For 8 crystals that contain aluminium, elastic constant C12 and formation energy were calculated with PET-MAD-S 1.6 in UPET and are tabulated below. Unlike the other columns, the mean atomic mass follows from the formula alone.

| crystal | C12 (GPa) | mean atomic mass (u) | formation energy (eV/atom) |
|---|---|---|---|
| Al2GaF9 (P-3m1) | 68.62 | 24.6 | -3.5362 |
| Al2GaB2P5 (R3m) | 48.66 | 30.0 | -0.3278 |
| AlGa2PN2 (P3m1) | 90.30 | 37.6 | -0.6468 |
| Ti3AlSi2 (P6_3/mmc) | 100.68 | 37.8 | -0.3124 |
| Al3Ga3Cd2 (P-4m2) | 52.28 | 64.4 | 0.1391 |
| AlInSbN (P3m1) | 50.88 | 69.4 | -0.1071 |
| TiTaAl2 (P4/mmm) | 39.32 | 70.7 | -0.3709 |
| TiTa5Al2C4 (P3m1) | 88.11 | 87.9 | -0.7204 |

The highest elastic constant C12 belongs to Ti3AlSi2 (100.68 GPa), the lowest to TiTaAl2 (39.32 GPa). In this set, the formation energy does not follow the elastic constant C12 in any clear way.